Band gaps of selected crystals that contain arsenic

For 9 crystals that contain arsenic I calculated band gaps with HSE06. The runs were done in VASP, and the results are in the table. The input structures are PBEsol-relaxed. Unlike the other columns, mean atomic mass follows from the formula and was not calculated.

| crystal | structure | band gap (eV) | mean atomic mass (u) |
|---|---|---|---|
| Al4Sb3As | P-43m | 1.45 | 68.5 |
| Al2Ga2Sb3As | P-4m2 | 1.15 | 79.2 |
| LiCdAs | half-Heusler | 0.80 | 64.8 |
| Al3Ga5As4P4 | Cm | 2.03 | 53.3 |
| TaCu3As2I2 | Cmm2 | 1.06 | 96.9 |
| Nb2AsP | Pmm2 | 0.00 | 72.9 |
| Fe4SbAs3S4 | P1 | 1.41 | 58.2 |
| Al2GaAsN2 | P3m1 | 0.00 | 37.8 |
| Al3As2P | P3m1 | 2.06 | 43.6 |

In this set, mean atomic mass does not follow band gap in any clear way.